# Table of distance to the site's neighbours and change in volume per atom for point defects in crystals that contain nickel

For this exercise we computed the distance to the site's neighbours and change in volume per atom of 15 point defects in crystals that contain nickel with MACE-MPA-0, using MACE, and collected the results in the following table.

```
crystal,crystal structure,defect,mean distance to neighbours (Å),change in volume (%)
ThNi2B2C,I4/mmm,"Co-doped, cell of 30 atoms",2.063,-0.274
Co3NiSi4,R3,"Mn-doped, cell of 32 atoms",2.535,0.248
LaNi2As2,P4/nmm,"Cr-doped, cell of 30 atoms",2.515,1.126
CoNi3PdPt3,P-4m2,16.7% Cu,2.715,-1.744
Ni2SiO4,spinel,"As-doped, cell of 56 atoms",1.752,1.200
Fe4Co3Ni,Im-3m,"Zn-doped, cell of 32 atoms",2.510,0.530
Al5Co2NiCu2,P4mm,20% Si,2.636,-1.337
CrNiAs,P-62m,"Si-doped, cell of 27 atoms",2.390,-1.360
Ti3Ni4,R-3,"Cu-doped, cell of 28 atoms",2.690,0.490
Ni4Pt4Si5Ge3,Pm,25% Ga,2.758,1.657
In5Ni6Cu,Pmm2,20% Pb,2.636,1.624
HfNi2,cubic Laves,"Au-doped, cell of 24 atoms",2.558,2.495
Ni3Si,Cu3Au type,"Co-doped, cell of 32 atoms",2.472,-0.043
FeNiPt,P3m1,11.1% Cu,2.659,-1.252
Ni4CuAgSn2,R-3m,"6.25% Co, +1.6% biaxial strain in the (0001) plane",2.808,-0.003
```

As for the change in volume per atom, the two ends of the range are marked by Au-doped HfNi2 with 2.495 % and by CoNi3PdPt3 with 16.7% Cu with -1.744 %. A plot of the distance to the site's neighbours against the change in volume per atom would show the points scattered without a clear trend.